Calculated distance to the site's neighbours and change in volume per atom for point defects in crystals that contain bismuth

Below are 8 point defects in crystals that contain bismuth with their distance to the site's neighbours and change in volume per atom. All values were calculated with MACE-MPA-0 using MACE 0.3.16.

```
crystal   crystal structure                      defect  mean distance to neighbours (Å)  change in volume (%)
Bi                     R-3m  Ni-doped, cell of 32 atoms                            2.763                -3.623
RuBiO3                  R3c  Sn-doped, cell of 30 atoms                            2.200                -1.092
CaBi2O4                Imma  Si-doped, cell of 28 atoms                            1.694                -4.713
La5Bi3             P6_3/mcm                    16.7% Sn                            3.540                -0.254
Ga2InBi3               P3m1                      25% Sn                            3.007                 4.866
CuAuSnBi               P3m1  Sb-doped, cell of 36 atoms                            2.877                 0.094
PtBi2                  P31m                    16.7% Pb                            2.919                -0.083
BiSeO                I4/mmm  As-doped, cell of 30 atoms                            2.348                -0.432
```

Of all the entries, Ga2InBi3 with 25% Sn has the largest change in volume per atom, at 4.866 %. The smallest change in volume per atom, -4.713 %, is found for Si-doped CaBi2O4. Where the change in volume per atom is larger, the distance to the site's neighbours is mostly larger too. Sb-doped CuAuSnBi and La5Bi3 with 16.7% Sn run against this: Sb-doped CuAuSnBi has the larger change in volume per atom (0.094 % against -0.254 %), yet its distance to the site's neighbours is smaller, 2.877 Å against 3.540 Å.